For 8 sheets that contain germanium, we calculated the electron affinity, band gap and ionisation energy. The calculations used LDA and were carried out in SIESTA. The atomic positions and cells come from an earlier relaxation with PBE+D3(BJ).

<table>
<tr><th>crystal</th><th>form</th><th>electron affinity (eV)</th><th>band gap (eV)</th><th>ionisation energy (eV)</th></tr>
<tr><td>GePbAs2</td><td>2 layers</td><td>4.7</td><td>0.147</td><td>4.82</td></tr>
<tr><td>GeP</td><td>single layer</td><td>4.0</td><td>1.621</td><td>5.65</td></tr>
<tr><td>GeSn2Se6</td><td>single layer</td><td>5.7</td><td>0.450</td><td>6.14</td></tr>
<tr><td>GaGeTe</td><td>single layer</td><td>4.3</td><td>0.836</td><td>5.09</td></tr>
<tr><td>CrGeTe3</td><td>2 layers</td><td>4.8</td><td>0.217</td><td>5.07</td></tr>
<tr><td>GeSn3Se7S</td><td>2 layers</td><td>5.8</td><td>0.296</td><td>6.06</td></tr>
<tr><td>SiGe2P3</td><td>2 layers</td><td>4.3</td><td>0.796</td><td>5.11</td></tr>
<tr><td>SiGe5P6</td><td>single layer</td><td>4.2</td><td>1.615</td><td>5.80</td></tr>
</table>

Of all the crystals here, GeP has the largest band gap, at 1.621 eV. GePbAs2 has the smallest, at 0.147 eV. The electron affinity and the band gap mostly pull in opposite directions. A larger electron affinity usually comes with a smaller band gap.

GeSn2Se6 and GePbAs2 go against this tendency. GeSn2Se6 has the larger electron affinity, 5.7 eV against 4.7 eV. Yet its band gap is larger, 0.450 eV against 0.147 eV. Split the table in two. The 3 crystals that contain phosphorus average 1.344 eV in band gap, and the remaining ones average 0.389 eV.